# Crystals of the NiAs type, computed lattice parameter c, mean nearest-neighbour distance and density

Listed here are 11 crystals of the NiAs type together with their lattice parameter c, mean nearest-neighbour distance and density, each calculated with PBE in VASP 6.6.1.

<table>
<tr><th>crystal</th><th>c (Å)</th><th>mean nearest-neighbour distance (Å)</th><th>density (g/cm³)</th></tr>
<tr><td>TaCu</td><td>4.6866</td><td>2.4747</td><td>12.3</td></tr>
<tr><td>NiTe</td><td>5.2902</td><td>2.6602</td><td>8.3</td></tr>
<tr><td>FeO</td><td>5.4440</td><td>2.1589</td><td>6.0</td></tr>
<tr><td>TiP</td><td>5.9921</td><td>2.5140</td><td>4.1</td></tr>
<tr><td>HfSi</td><td>6.6491</td><td>2.7236</td><td>8.5</td></tr>
<tr><td>ScTe</td><td>6.9783</td><td>2.9542</td><td>5.6</td></tr>
<tr><td>NaCl</td><td>7.0752</td><td>2.8713</td><td>2.1</td></tr>
<tr><td>SiSn</td><td>7.0988</td><td>2.8484</td><td>5.3</td></tr>
<tr><td>LaAs</td><td>7.5973</td><td>3.1338</td><td>5.8</td></tr>
<tr><td>SnBi</td><td>7.7824</td><td>3.2006</td><td>8.3</td></tr>
<tr><td>TaGe</td><td>8.2628</td><td>2.7278</td><td>12.4</td></tr>
</table>

On the whole, the mean nearest-neighbour distance is larger where the lattice parameter c is larger, though the tendency is not strict. Comparing TaGe with ScTe gives a counterexample. The lattice parameter c is larger for TaGe (8.2628 Å against 6.9783 Å), while the mean nearest-neighbour distance is smaller (2.7278 Å against 2.9542 Å).